**Crystals of three elements: minimum direct gaps**

Calculated values of minimum direct gaps for 9 crystals of three elements are collected in the table. The calculations used HSEsol+SOC in the unnamed plane-wave code. The crystal structures were relaxed beforehand with another method, PBE. Mean atomic masses are taken from the formula and are not results of the calculations.

```
crystal          minimum direct gap (eV)  mean atomic mass (u)
ScGaN2 (R-3m)                      3.964                  35.7
GaAlN2 (P-4m2)                     3.883                  31.2
ScAlN2 (R-3m)                      3.854                  25.0
ScInN2 (R-3m)                      3.408                  46.9
GaAlP2 (P-4m2)                     2.255                  39.7
Mg2TeSe (P-6m2)                    1.718                  63.8
GaAlAs2 (P-4m2)                    1.490                  61.6
TaBC2 (R3m)                        0.758                  53.9
GaAlSb2 (P-4m2)                    0.742                  85.1
```

A tendency is clear: where the minimum direct gap is larger, the mean atomic mass is mostly lower. ScGaN2 runs against this: its minimum direct gap is larger than that of ScAlN2 (3.964 eV against 3.854 eV), yet its mean atomic mass, 35.7 u, is higher than the 25.0 u of ScAlN2. Down the group, the minimum direct gap shows no steady trend: ScAlN2 3.854 eV, ScGaN2 3.964 eV, ScInN2 3.408 eV.